Using VASP at the PBEsol level, I obtained the change in volume per atom, substitution energy and distance to the site's neighbours of 6 cobalt-doped crystals that contain germanium, as listed below.

| crystal | crystal structure | defect | change in volume (%) | substitution energy (eV) | mean distance to neighbours (Å) |
|---|---|---|---|---|---|
| Ni4Pd3SiGe4 | I4mm | Co-doped, cell of 24 atoms | -1.5 | 0.98 | 2.62 |
| Si3GeSn2 | Imm2 | Co-doped, cell of 30 atoms | -1.3 | 1.41 | 2.42 |
| Si3Ge | Cmcm | Co-doped, cell of 32 atoms | -1.4 | 1.45 | 2.22 |
| Si6Ge5Sn | P3m1 | Co-doped, cell of 36 atoms | -1.0 | 1.46 | 2.25 |
| Si7Ge | R3m | Co-doped, cell of 32 atoms | -1.4 | 1.42 | 2.21 |
| PdIrGe | P4/nmm | Co-doped, cell of 24 atoms | -1.8 | -0.28 | 2.68 |

In most cases, the crystal with the higher substitution energy also has the larger change in volume per atom. One counterexample is Co-doped Si3Ge compared with Co-doped Si3GeSn2. Its substitution energy is higher (1.45 eV versus 1.41 eV), while its change in volume per atom is smaller (-1.4 % versus -1.3 %). The substitution energy is nearly the same for Co-doped Si3Ge and Co-doped Si6Ge5Sn (1.45 eV and 1.46 eV), yet their changes in volume per atom differ clearly: -1.4 % and -1.0 %.